A computational survey of Poisson's ratio, transverse speed of sound and density in crystals of space group C2/m

I calculated the Poisson's ratio, transverse speed of sound and density of 6 crystals of space group C2/m with PET-OMAD-S in UPET 0.3.1 and list the results in the table below. Unlike the other columns, the mean atomic mass requires no calculation and is derived from the formula alone.

| crystal | Poisson's ratio | mean atomic mass (u) | transverse speed of sound (km/s) | density (g/cm³) |
|---|---|---|---|---|
| TaPd5 | 0.322 | 118.84 | 2.512 | 13.335 |
| GaAlSb2 | 0.314 | 85.06 | 1.973 | 6.229 |
| Li3In2CoO6 | 0.294 | 33.78 | 3.019 | 5.628 |
| Sc3GaIn2N6 | 0.275 | 43.19 | 4.041 | 6.291 |
| TiAl6Mo | 0.231 | 38.21 | 4.363 | 4.204 |
| Al5GaN6 | 0.194 | 24.06 | 6.474 | 4.709 |

A higher transverse speed of sound mostly goes along with a lower Poisson's ratio in this set. Compare TaPd5 and GaAlSb2. The transverse speed of sound of TaPd5 is higher (2.512 km/s against 1.973 km/s), but its Poisson's ratio is higher (0.322 against 0.314), contrary to the tendency. Al5GaN6 shows the highest transverse speed of sound in the table, 6.474 km/s, while GaAlSb2 shows the lowest, 1.973 km/s.